This table covers 14 crystals of space group P31m. For each crystal it gives Young's modulus and lattice parameter a. The values come from MACE-MPA-0+D3(BJ) calculations run in MACE.

| crystal | Young's modulus (GPa) | a (Å) |
|---|---|---|
| SiGeBi2Te6 | 39.66 | 7.2420 |
| Al3Ga3Sb2As3P | 88.51 | 7.0589 |
| Al3Ga3SbAs3P2 | 93.23 | 6.9346 |
| Ga3In9TeSe9S2 | 38.15 | 6.8613 |
| Ga9In3Te2SeS9 | 48.73 | 6.5124 |
| Al4TeSe2S | 41.24 | 6.5096 |
| Ga9In3TeSe2S9 | 51.75 | 6.4682 |
| AlGa9In2Se3S9 | 54.88 | 6.3690 |
| B6Sb5N | 123.59 | 6.1335 |
| B6As5N | 211.54 | 5.6437 |
| MgZn5O6 | 108.34 | 5.6430 |
| AlIn2Si3C3N3 | 245.55 | 5.5501 |
| Al2InSi3C3N3 | 286.28 | 5.4561 |
| Al5GaN6 | 268.14 | 5.4055 |

Crystals with a higher Young's modulus mostly have a smaller lattice parameter a. Al3Ga3Sb2As3P and Al4TeSe2S are an example of an exception. Although the Young's modulus of Al3Ga3Sb2As3P is higher, at 88.51 GPa against 41.24 GPa, its lattice parameter a is larger, at 7.0589 Å against 6.5096 Å. The highest Young's modulus in the table is that of Al2InSi3C3N3, 286.28 GPa. The lowest is that of Ga3In9TeSe9S2, 38.15 GPa. The 5 crystals that contain nitrogen have a mean Young's modulus of 227.02 GPa. The other crystals have a mean Young's modulus of 62.72 GPa.